We calculated the maximum atomic spin moment, density of states near the Fermi level and degree of spin polarisation near the Fermi level of 7 crystals that contain vanadium. The method was rSCAN. The calculations ran in VASP 6.6.1. Structure relaxation was done separately, with r2SCAN.

\begin{tabular}{lrrrr}
\hline
crystal & structure & max. spin moment of an atom (μB) & DOS within 0.2 eV of the Fermi level (states/eV per atom) & degree of spin polarisation (\%) \\
\hline
V3Ge & P6\_3/mmc & 0.325 & 0.84 & 28 \\
V3Si & P6\_3/mmc & 0.326 & 0.82 & 23 \\
VAg8 & I4/mmm & 2.742 & 0.49 & 37 \\
VCu8 & I4/mmm & 2.131 & 0.47 & 24 \\
VO2 & P4\_2/mnm & 1.116 & 0.46 & 100 \\
RbV2SbO6 & I-42m & 1.098 & 0.36 & 100 \\
RbV2BiO6 & I-42m & 1.077 & 0.32 & 100 \\
\hline
\end{tabular}

- As a rule, a higher density of states near the Fermi level goes with a lower degree of spin polarisation near the Fermi level in this table.
- The tendency does not hold for V3Ge and V3Si. The density of states near the Fermi level of V3Ge is 0.84 states/eV per atom, that of V3Si is 0.82 states/eV per atom. The degree of spin polarisation near the Fermi level of V3Ge is 28 %, that of V3Si is 23 %, so it is higher for V3Ge.
- Split the table into two groups. The 3 crystals that contain oxygen have a mean density of states near the Fermi level of 0.38 states/eV per atom. The rest have a mean of 0.66 states/eV per atom.